## Results for mercury-doped crystals that contain arsenic: change in volume per atom and distance to the site's neighbours

The following table gives calculated values for 12 mercury-doped crystals that contain arsenic: the change in volume per atom and distance to the site's neighbours, obtained with PBEsol in VASP 6.6.1.

| crystal | crystal structure | defect | change in volume (%) | mean distance to neighbours (Å) |
|---|---|---|---|---|
| InAgAsCl | I2_12_12_1 | Hg-doped, cell of 32 atoms | 0.0 | 2.835 |
| Al3InSb3As | R3m | Hg-doped, cell of 32 atoms | -0.6 | 2.741 |
| Ga6Sb5As | Pmm2 | Hg-doped, cell of 24 atoms | 0.8 | 2.729 |
| In2SbAs | R3m | Hg-doped, cell of 28 atoms | -0.5 | 2.712 |
| AlAs | Cmc2_1 | Hg-doped, −1% biaxial strain in the (10-10) plane, cell of 32 atoms | 0.8 | 2.592 |
| AlIn4As3P2 | R3m | Hg-doped, cell of 30 atoms | -0.2 | 2.590 |
| Al2GaInAs3P | Amm2 | Hg-doped, cell of 32 atoms | 1.0 | 2.581 |
| AlGa5As6 | Pm | Hg-doped, cell of 24 atoms | 1.6 | 2.576 |
| AlInAsP | Pmm2 | Hg-doped, cell of 32 atoms | 1.2 | 2.570 |
| Al2In3AsP4 | Cm | Hg-doped, cell of 30 atoms | -0.3 | 2.542 |
| AlGaAsN | R3m | Hg-doped, cell of 28 atoms | 2.3 | 2.509 |
| BAs | zinc blende | Hg-doped, cell of 32 atoms | 5.0 | 2.433 |

No crystal in the table has a distance to the site's neighbours above that of Hg-doped InAgAsCl, which is 2.835 Å, and none has one below that of Hg-doped BAs, which is 2.433 Å. As a tendency, a larger change in volume per atom goes with a smaller distance to the site's neighbours. A few crystals may depart from it. The trend does not hold for Hg-doped Ga6Sb5As and Hg-doped Al2In3AsP4. Although Hg-doped Ga6Sb5As has the larger change in volume per atom, 0.8 % compared with -0.3 %, its distance to the site's neighbours of 2.729 Å is larger than that of Hg-doped Al2In3AsP4, 2.542 Å.